### Calculated density and mean nearest-neighbour distance for crystals that contain hafnium

The table summarizes the density and mean nearest-neighbour distance computed for 10 crystals that contain hafnium, using the WC method as implemented in SIESTA. Mean atomic masses were obtained from the formulae rather than from the calculations.

```
crystal,structure,mean atomic mass (u),density (g/cm³),mean nearest-neighbour distance (Å)
HfMo2,cubic Laves,123.46,11.6,2.811
Hf2TiN3,Immm,74.48,11.4,2.202
HfV2,cubic Laves,93.46,9.8,2.708
ZrHf3O8,I-42m,62.89,9.5,2.067
HfSi,NiAs type,103.29,8.8,2.699
HfSe2,Pca2_1,112.14,8.4,2.619
ZrHfO4,I4_1/a,55.62,8.4,2.062
LiHf2InO6,R3,57.47,7.9,2.047
HfAl3,I4/mmm,64.86,6.4,2.810
HfTiO4,Pmc2_1,48.39,4.5,1.892
```

The largest mean nearest-neighbour distance is found for HfMo2 (2.811 Å), the smallest for HfTiO4 (1.892 Å). In most cases, the mean nearest-neighbour distance is larger where the mean atomic mass is higher. This tendency is not followed by HfSe2 and HfAl3. Although the mean atomic mass of HfSe2 is higher (112.14 u against 64.86 u), its mean nearest-neighbour distance of 2.619 Å is smaller than the 2.810 Å of HfAl3.